Table of volume per atom, bulk modulus, transverse speed of sound and refractive index for crystals of space group Imm2

The following table holds the volume per atom, bulk modulus, transverse speed of sound and refractive index of 13 crystals of space group Imm2. Each value was obtained from a PBEsol calculation in VASP 6.6.1.

```
crystal       volume per atom (Å³)  bulk modulus (GPa)  transverse speed of sound (km/s)  long-wavelength refractive index
SiGe2SnO8                      9.7               229.7                             4.533                             2.061
Al2BAsP2                      18.1                98.4                             4.352                             3.158
MgZnAl2Ga2O8                  10.0               189.3                             4.304                             1.897
Mg4H5F3                       10.4                66.0                             4.250                             1.716
ZrHfTiSiO8                    10.8               225.2                             4.124                             2.322
HfSiGeSnO8                    10.4               219.8                             3.820                             2.095
LuScInN3                      12.3               189.7                             3.749                             3.098
NaLi5S3                       16.5                38.3                             3.733                             1.967
Al2Ga2InP5                    21.2                81.7                             3.516                             3.121
Zn2BeSe2S                     19.5                74.3                             2.773                             2.566
MgCd2S3                       24.0                60.4                             2.107                             2.323
Mg3TeSeS                      27.0                46.3                             2.098                             2.223
CsTlP2S6                      26.8                10.2                             1.239                             2.241
```

The volume per atom mostly falls as the transverse speed of sound rises. Compare Al2BAsP2 with HfSiGeSnO8. The transverse speed of sound is 4.352 km/s for Al2BAsP2 and 3.820 km/s for HfSiGeSnO8. The volume per atom, however, is 18.1 Å³ for Al2BAsP2 and 10.4 Å³ for HfSiGeSnO8, so it is larger for Al2BAsP2. At 4.533 km/s, the transverse speed of sound of SiGe2SnO8 is the highest in the table. At the other end stands CsTlP2S6, with 1.239 km/s. The 5 crystals that contain sulfur have a mean transverse speed of sound of 2.390 km/s. The others average 4.081 km/s.